Table of effective electron mass, volume per atom and band gap for crystals that contain gallium

The table lists the effective electron mass, volume per atom and band gap of 11 crystals that contain gallium, calculated with rSCAN in GPAW 26.7.0.

| crystal | structure | electron mass (mₑ) | volume per atom (Å³) | band gap (eV) |
|---|---|---|---|---|
| LiGaS2 | I-42d | 0.37 | 20.122 | 3.541 |
| YGaO3 | R-3c | 0.54 | 11.059 | 4.653 |
| ScGaCu2O4 | P-3m1 | 0.48 | 11.829 | 1.333 |
| Al2Ga2AsP3 | Pm | 0.37 | 21.079 | 1.631 |
| AlGa2SbAs2 | I-4m2 | 0.07 | 24.758 | 0.725 |
| GaB5As6 | Pmm2 | 0.29 | 15.028 | 0.557 |
| AlGa2BN4 | Pm | 0.35 | 9.786 | 2.949 |
| GaAs | zinc blende | 0.05 | 22.914 | 0.917 |
| AlGaAsP | Pmm2 | 0.33 | 21.671 | 1.600 |
| Ga5InAs6 | P3m1 | 0.04 | 23.780 | 0.443 |
| Ga2AsP | Cm | 0.09 | 21.680 | 1.534 |

- YGaO3 has the largest band gap in the set, 4.653 eV, while Ga5InAs6 has the smallest band gap, 0.443 eV.
- Crystals with a larger band gap tend to have a larger effective electron mass.
- Compared with ScGaCu2O4, AlGa2BN4 goes against the tendency. Its band gap is larger (2.949 eV against 1.333 eV), but its effective electron mass is smaller (0.35 mₑ against 0.48 mₑ).